# Density, mean nearest-neighbour distance and effective electron mass of crystals of space group P-1

For 12 crystals of space group P-1 we compute the density, mean nearest-neighbour distance and effective electron mass with HSE06+D3, using VASP 6.6.1, and collect the results in the table below.

\begin{tabular}{lrrr}
\hline
crystal & density (g/cm³) & mean nearest-neighbour distance (Å) & electron mass (mₑ) \\
\hline
H2SeC10O2F4 & 2.19 & 1.32 & 1.036 \\
C4S3Cl4 & 1.91 & 1.64 & 1.662 \\
HgH4C3NCl2 & 3.41 & 1.48 & 1.867 \\
H5C5N3O & 1.53 & 1.14 & 2.011 \\
SiH22C16Br6N2F2 & 2.20 & 1.30 & 2.023 \\
H5C5SN3 & 1.52 & 1.18 & 2.032 \\
H4C8N & 1.38 & 1.17 & 2.154 \\
H15C14SO & 1.31 & 1.17 & 2.494 \\
PH2C8OF3 & 1.83 & 1.30 & 3.359 \\
H27C17S & 1.19 & 1.13 & 4.019 \\
PTeH2C8F3 & 2.51 & 1.36 & 4.633 \\
HC4NCl & 1.78 & 1.31 & 5.887 \\
\hline
\end{tabular}

The table shows a general tendency for the mean nearest-neighbour distance to rise as the density rises. Compare SiH22C16Br6N2F2 with C4S3Cl4. The density of SiH22C16Br6N2F2 is higher (2.20 g/cm³ against 1.91 g/cm³), while its mean nearest-neighbour distance is smaller (1.30 Å against 1.64 Å). The 3 crystals that contain chlorine have a mean density of 2.37 g/cm³, the others one of 1.74 g/cm³. HgH4C3NCl2 shows the highest density in the table (3.41 g/cm³), while H27C17S shows the lowest (1.19 g/cm³).